# Crystals that contain aluminium: calculated minimum optical phonon frequency and Poisson's ratio

The following table gives calculated values for the minimum optical phonon frequency and Poisson's ratio of 11 crystals that contain aluminium. The calculations were carried out in VASP 6.6.1 with PBEsol.

| crystal | structure | min. optical phonon at Γ (cm⁻¹) | Poisson's ratio |
|---|---|---|---|
| BaAl2Te4 | I422 | 26.23 | 0.244 |
| Al2Ga2Sb3P | Pm | 38.14 | 0.270 |
| Al5As4P | I-4m2 | 71.65 | 0.271 |
| TiAl3 | Cmmm | 103.04 | 0.263 |
| Al5As4P | I-4 | 110.77 | 0.271 |
| Nb2AlCu | Pmmm | 111.67 | 0.345 |
| AlCo2Pt | Pmmm | 142.79 | 0.321 |
| Cr3AlN | Pm-3m | 145.86 | 0.302 |
| AlGaPN | Pmm2 | 149.92 | 0.275 |
| TiAlCuW | F-43m | 158.33 | 0.382 |
| Al2Cu | I4/mmm | 168.24 | 0.406 |

There is a general tendency for the minimum optical phonon frequency to be higher where the Poisson's ratio is higher. Not every crystal fits this picture. For Nb2AlCu the Poisson's ratio is 0.345, which is higher than the 0.275 of AlGaPN, but for AlGaPN the minimum optical phonon frequency is 149.92 cm⁻¹, and that of Nb2AlCu, 111.67 cm⁻¹, is lower. The Poisson's ratio ranges from 0.244 for BaAl2Te4 to 0.406 for Al2Cu.